### Density of states near the Fermi level and work function of films with (110) faces that contain aluminium

For 7 films with (110) faces that contain aluminium, the table gives the density of states near the Fermi level and work function as obtained from RPBE calculations carried out with VASP. The geometries entering these calculations come from an earlier relaxation with PBEsol.

| crystal | crystal structure | film | DOS within 0.2 eV of the Fermi level (states/eV per atom) | work function (eV) |
|---|---|---|---|---|
| Al2CoIr(110) | Heusler | 8.3 Å | 0.61 | 4.81 |
| Al2CoNi(110) | P4/mmm | 6.0 Å | 0.67 | 4.67 |
| Al2CoRu(110) | P4/mmm | 10.3 Å | 0.78 | 4.66 |
| TiAlCoRh(110) | P4mm | 4.2 Å | 0.76 | 4.42 |
| Ti2Al3Co(110) | P4mm | 8.2 Å | 0.89 | 4.02 |
| ScVAl2(110) | Pmmm | 4.6 Å | 0.89 | 3.75 |
| ScAl(110) | CsCl type | 16.6 Å | 0.55 | 3.62 |

Of the crystals listed, Al2CoIr(110) has the largest work function, 4.81 eV, and ScAl(110) the smallest, 3.62 eV. No clear trend links the density of states near the Fermi level to the work function among the entries listed.